For 10 crystals of four elements, we calculated the volume per atom, maximum atomic spin moment and formation energy with PBE+U, using VASP 6.6.1, and collect the results here. Mean atomic mass is set by the formula alone and is not a calculated quantity.

<table>
<tr><th>crystal</th><th>volume per atom (Å³)</th><th>mean atomic mass (u)</th><th>max. spin moment of an atom (μB)</th><th>formation energy (eV/atom)</th></tr>
<tr><td>Sr11Gd3In3As12 (R3)</td><td>28.9</td><td>92.38</td><td>6.92</td><td>-1.033</td></tr>
<tr><td>K2MnCr2O7 (P2_1)</td><td>17.6</td><td>29.09</td><td>4.53</td><td>-1.986</td></tr>
<tr><td>Li4GdCd2Cu5 (P4/mbm)</td><td>16.0</td><td>60.63</td><td>7.09</td><td>-0.076</td></tr>
<tr><td>Na13Ni2AgO9 (P3)</td><td>14.5</td><td>26.72</td><td>1.78</td><td>-1.335</td></tr>
<tr><td>InCd2FeO5 (P6_3/mmc)</td><td>14.3</td><td>52.83</td><td>4.32</td><td>-1.585</td></tr>
<tr><td>Na6VMn2F18 (P-3m1)</td><td>13.8</td><td>23.73</td><td>2.97</td><td>-2.895</td></tr>
<tr><td>CdFeCoF6 (C2/c)</td><td>13.6</td><td>37.91</td><td>3.78</td><td>-2.468</td></tr>
<tr><td>GaCd2NiO5 (Ima2)</td><td>12.2</td><td>48.14</td><td>1.54</td><td>-1.463</td></tr>
<tr><td>VCr3Ni2O8 (Cm)</td><td>10.9</td><td>32.31</td><td>2.92</td><td>-2.066</td></tr>
<tr><td>CaVB3O7 (Cmme)</td><td>9.2</td><td>19.62</td><td>1.91</td><td>-2.954</td></tr>
</table>

The largest volume per atom in the table belongs to Sr11Gd3In3As12 (28.9 Å³), the smallest to CaVB3O7 (9.2 Å³). As the volume per atom rises, the maximum atomic spin moment mostly rises too, though not in every case. Compare Na13Ni2AgO9 and CdFeCoF6: Na13Ni2AgO9 has the larger volume per atom, 14.5 Å³ against 13.6 Å³, yet its maximum atomic spin moment of 1.78 μB is smaller than the 3.78 μB found for CdFeCoF6.